Calculated mean nearest-neighbour distance, net spin moment per atom and density for crystals of space group R-3c

I ran 9 crystals of space group R-3c through VASP at the PBE level. The table gives their mean nearest-neighbour distance, net spin moment per atom and density. The mean atomic mass only depends on the formula. It isn't one of the calculated values.

| crystal | mean atomic mass (u) | mean nearest-neighbour distance (Å) | net moment per atom (μB) | density (g/cm³) |
|---|---|---|---|---|
| GdGaO3 | 54.99 | 2.05 | 1.40 | 7.9 |
| DyAlO3 | 47.50 | 1.98 | 1.00 | 7.6 |
| GdAlO3 | 46.45 | 1.99 | 1.40 | 7.3 |
| PrAlO3 | 43.18 | 2.01 | 0.40 | 6.6 |
| NiF3 | 28.92 | 1.89 | 0.25 | 4.3 |
| VF3 | 26.98 | 1.95 | 0.50 | 3.3 |
| RuH3 | 26.02 | 1.74 | 0.08 | 6.7 |
| MnBO3 | 22.75 | 1.52 | 0.80 | 4.1 |
| TiBO3 | 21.33 | 1.53 | 0.20 | 3.7 |

If you sort by mean atomic mass, the net spin moment per atom mostly rises along with it. A higher mean atomic mass tends to mean a larger net spin moment per atom. NiF3 and MnBO3 go against this. NiF3 has the higher mean atomic mass of the two (28.92 u against 22.75 u), but its net spin moment per atom is smaller: 0.25 μB against 0.80 μB. Of these crystals, 6 contain oxygen. Their mean net spin moment per atom is 0.87 μB, against 0.28 μB for the rest.

PBE tends to give slightly larger volumes than measured, so slightly lower densities.